For 14 single layers, we collect here the band gap and mean nearest-neighbour distance as obtained from PW91 calculations carried out in GPAW.

```
crystal	band gap (eV)	mean nearest-neighbour distance (Å)
Ga2SeS	2.0	2.435
GeI2	2.1	3.032
WMoSe3S	1.5	2.481
SnTeSe	0.0	2.895
GeSnSe3S	0.3	2.558
Ga4TeS3	1.4	2.416
TaS2	0.0	2.484
MoSeS	1.5	2.459
MgCl2	6.0	2.522
NbSO	0.0	2.222
ScBiTeSe2	0.8	2.853
Mg3Br5Cl	4.9	2.626
ZrTeSe	0.4	2.781
Mg3Br4Cl2	5.1	2.601
```

The band gap does not follow the mean nearest-neighbour distance in any recognizable way across these crystals. Of all entries, GeI2 shows the largest mean nearest-neighbour distance and NbSO the smallest.